### Table of shear modulus and maximum zone-centre phonon frequency without LO shift for crystals of space group P4/mmm that contain iron

The table below lists shear modulus and maximum zone-centre phonon frequency without LO shift for 12 crystals of space group P4/mmm that contain iron. These are calculated values, obtained with PET-OMat-S using UPET.

<table>
<tr><th>crystal</th><th>shear modulus (GPa)</th><th>max. phonon at Γ, no LO shift (cm⁻¹)</th></tr>
<tr><td>Mn2FeSiC</td><td>87.8</td><td>710.6</td></tr>
<tr><td>BaFe2PbO6</td><td>69.2</td><td>474.0</td></tr>
<tr><td>Fe6SiGe</td><td>68.2</td><td>325.4</td></tr>
<tr><td>Fe2Ni2Pt5Si</td><td>57.2</td><td>325.1</td></tr>
<tr><td>Mn3Fe13</td><td>82.7</td><td>318.9</td></tr>
<tr><td>Fe3Co4Pt</td><td>69.9</td><td>292.4</td></tr>
<tr><td>Fe4Co5Ni</td><td>67.9</td><td>279.9</td></tr>
<tr><td>MnFe2Co3</td><td>75.1</td><td>279.6</td></tr>
<tr><td>MnFe2Ni3</td><td>77.2</td><td>276.7</td></tr>
<tr><td>Fe5Ni3Pt2</td><td>97.6</td><td>269.3</td></tr>
<tr><td>MnFeNi4Pd2</td><td>81.6</td><td>256.6</td></tr>
<tr><td>NbZn2Fe</td><td>51.6</td><td>244.1</td></tr>
</table>

Comparing the maximum zone-centre phonon frequency without LO shift with the shear modulus across the table, no obvious trend shows up. Fe2Ni2Pt5Si and Mn3Fe13 almost match in maximum zone-centre phonon frequency without LO shift (325.1 cm⁻¹, 318.9 cm⁻¹), and still the shear modulus separates them clearly (57.2 GPa, 82.7 GPa).